# Results for point defects in crystals that contain selenium: defect formation energy and outward shift of the neighbours

We calculated the defect formation energy and outward shift of the neighbours of 13 point defects in crystals that contain selenium with PBE, using the unnamed plane-wave code, and the results are given below.

| crystal | crystal structure | defect | defect formation energy (eV) | mean outward shift of neighbours (Å) |
|---|---|---|---|---|
| Nb2Se3 | P2_1/m | Se vacancy (5-fold site), cell of 29 atoms | 3.098 | 0.10 |
| Zn6SeS5 | Cm | Se-on-S antisite (site 2 of 5), cell of 24 atoms | 0.271 | 0.08 |
| Mg4TeSe3 | R3m | Se vacancy (site 2 of 3), −3% biaxial strain in the (0001) plane, cell of 31 atoms | 4.034 | -0.23 |
| Cu2HgSnSe4 | I-42m | Se-on-Sn antisite, cell of 32 atoms | 1.963 | 0.03 |
| Cd4SeS3 | Pmm2 | Se vacancy, cell of 31 atoms | 2.615 | -0.17 |
| Li3PSe2S2 | P-42_1m | Li-on-Se antisite, cell of 32 atoms | 0.765 | -0.03 |
| NbWSeS3 | – | Nb vacancy, sheet, cell of 35 atoms | 6.547 | 0.07 |
| AgBiP2Se6 | – | Bi-on-Se antisite (3-fold site), sheet, cell of 30 atoms | 1.107 | 0.00 |
| TiSeS | – | S vacancy, sheet, cell of 35 atoms | 1.836 | 0.43 |
| FeCuIr4Se8 | F-43m | Fe-on-Ir antisite, cell of 28 atoms | 0.264 | -0.05 |
| Mg4P2Se | P4/mmm | P-on-Se antisite, cell of 28 atoms | 1.712 | -0.09 |
| WSe2 | – | W vacancy, sheet, cell of 35 atoms | 3.579 | 0.01 |
| ZnCd3Se3S | R3m | Zn vacancy, cell of 31 atoms | 3.530 | -0.05 |

For outward shift of the neighbours, the extremes were the S vacancy in TiSeS at 0.43 Å and the Se vacancy in Mg4TeSe3 at -0.23 Å. We saw no clear link between the defect formation energy and the outward shift of the neighbours of these crystals.

The defects were neutral, and their energies were for atoms exchanged with the pure elements.